We calculate the change in volume per atom and distance to the site's neighbours of 15 point defects in crystals that contain platinum with r2SCAN, using VASP, and collect the results below.

```json
[
  {"crystal": "Cs2PtI6", "crystal structure": "Fm-3m", "defect": "12.5% Ba", "change in volume (%)": -3.21, "mean distance to neighbours (Å)": 3.9063},
  {"crystal": "YPtSb", "crystal structure": "half-Heusler", "defect": "25% Ge", "change in volume (%)": -1.66, "mean distance to neighbours (Å)": 2.8015},
  {"crystal": "Nb3Pt", "crystal structure": "Pm-3n", "defect": "25% Ni", "change in volume (%)": -1.37, "mean distance to neighbours (Å)": 2.8324},
  {"crystal": "SrPtAs", "crystal structure": "P6_3/mmc", "defect": "12.5% Ca", "change in volume (%)": -0.90, "mean distance to neighbours (Å)": 3.3039},
  {"crystal": "In2Pt8As", "crystal structure": "P4/mmm", "defect": "Ga-doped, cell of 44 atoms", "change in volume (%)": -0.66, "mean distance to neighbours (Å)": 2.7981},
  {"crystal": "ZrPtSn", "crystal structure": "half-Heusler", "defect": "Ga-doped, cell of 48 atoms", "change in volume (%)": -0.41, "mean distance to neighbours (Å)": 2.7204},
  {"crystal": "ScPt3", "crystal structure": "Cu3Au type", "defect": "8.33% Li", "change in volume (%)": -0.41, "mean distance to neighbours (Å)": 2.7978},
  {"crystal": "Cs2PtBr6", "crystal structure": "Fm-3m", "defect": "V-doped, cell of 36 atoms", "change in volume (%)": -0.37, "mean distance to neighbours (Å)": 2.4945},
  {"crystal": "PtAs", "crystal structure": "NiAs type", "defect": "6.25% Ge", "change in volume (%)": -0.20, "mean distance to neighbours (Å)": 2.5810},
  {"crystal": "LaGa2Pt3", "crystal structure": "P6/mmm", "defect": "8.33% Al", "change in volume (%)": -0.12, "mean distance to neighbours (Å)": 2.5557},
  {"crystal": "PdPtSi2", "crystal structure": "Pmc2_1", "defect": "12.5% Zn", "change in volume (%)": 0.01, "mean distance to neighbours (Å)": 2.6641},
  {"crystal": "ZrTiPt2Si2", "crystal structure": "Pmn2_1", "defect": "Ga-doped, cell of 24 atoms", "change in volume (%)": 0.73, "mean distance to neighbours (Å)": 2.6625},
  {"crystal": "Al3NiPt", "crystal structure": "P3m1", "defect": "Mn-doped, cell of 30 atoms", "change in volume (%)": 1.57, "mean distance to neighbours (Å)": 2.6529},
  {"crystal": "Ca6PtO8", "crystal structure": "Fm-3m", "defect": "S-doped, cell of 60 atoms", "change in volume (%)": 2.52, "mean distance to neighbours (Å)": 2.5391},
  {"crystal": "CoNi2PtSi4", "crystal structure": "Pm", "defect": "25% Ga", "change in volume (%)": 2.77, "mean distance to neighbours (Å)": 2.5039}
]
```

Crystals with a larger distance to the site's neighbours mostly have a smaller change in volume per atom. One exception is Mn-doped Al3NiPt compared with V-doped Cs2PtBr6. Its distance to the site's neighbours is larger (2.6529 Å against 2.4945 Å), while its change in volume per atom is larger (1.57 % against -0.37 %). V-doped Cs2PtBr6 and S-doped Ca6PtO8 have nearly the same distance to the site's neighbours, 2.4945 Å and 2.5391 Å, but clearly different changes in volume per atom, -0.37 % and 2.52 %.